Below are the volume per atom, net spin moment per atom and formation energy of 13 crystals that contain iron, all calculated with PBE using VASP.

```
crystal        structure  volume per atom (Å³)  net moment per atom (μB)  formation energy (eV/atom)
Ba2SrCdFe2O6        C2/m                 15.78                      0.56                      -1.841
Nb4Fe4Si7         I4/mmm                 13.27                      0.06                      -0.613
NaSr4Fe10As10       I4/m                 18.19                      0.01                      -0.479
YAl6Fe6             Immm                 14.08                      0.77                      -0.387
YMnAl9Fe2           C2/m                 15.23                      0.28                      -0.368
LuAlGa2Fe2        P6/mmm                 15.82                      0.51                      -0.309
MnFeNiPdPt4         Amm2                 14.43                      1.17                      -0.259
LaFeBi              Pnma                 24.96                      0.66                      -0.255
Fe2CoPt3Rh2         Pmm2                 13.92                      1.18                      -0.140
Y12Fe6Pb            Im-3                 24.57                      0.31                      -0.106
Y5InFe5             Cmcm                 20.60                      0.21                      -0.063
Fe3Pt3Sb2As          P-6                 16.42                      0.89                       0.089
Fe2CuAuP2          P-4m2                 13.93                      0.56                       0.159
```

The volume per atom is largest for LaFeBi (24.96 Å³) and smallest for Nb4Fe4Si7 (13.27 Å³). Across the table, the net spin moment per atom and the volume per atom vary without a clear pattern between them.

The volumes calculated with PBE tend to be slightly larger than measured, so the densities are slightly underestimated. These results say nothing about whether every crystal here can be made. Some are known only from calculations.